Calculated minimum direct gap and electron affinity are tabulated for 8 films with (11-20) faces. Calculations were done with vdW-DF-cx in SIESTA. The geometries used here come from an earlier relaxation with r2SCAN.

```
crystal             crystal structure             film  minimum direct gap (eV)  electron affinity (eV)
InP(11-20)                   wurtzite            6.3 Å                      1.6                   4.181
SiGeSn(11-20)                    P3m1  4.2 Å, H-capped                      2.1                   2.924
MgZnSeS(11-20)                    R3m            6.0 Å                      2.8                   3.109
GaInP2(11-20)                    P3m1            4.0 Å                      2.0                   3.621
Al4SbAs2P(11-20)                 P3m1            4.1 Å                      2.1                   3.550
ScAl3N4(11-20)                   P3m1            8.0 Å                      2.5                   2.318
GaBN2(11-20)                     P3m1            7.2 Å                      2.1                   3.158
Al2GaIn2As5(11-20)                R3m            4.1 Å                      2.0                   3.479
```

Where the minimum direct gap is larger, the electron affinity is usually smaller. Compare MgZnSeS(11-20) (minimum direct gap 2.8 eV, electron affinity 3.109 eV) with SiGeSn(11-20) (minimum direct gap 2.1 eV, electron affinity 2.924 eV). MgZnSeS(11-20) has the larger minimum direct gap, yet the larger electron affinity. The minimum direct gap ranges from 1.6 eV for InP(11-20) to 2.8 eV for MgZnSeS(11-20). A mean minimum direct gap of 1.9 eV is found for the 3 crystals that contain indium, against 2.3 eV for the rest.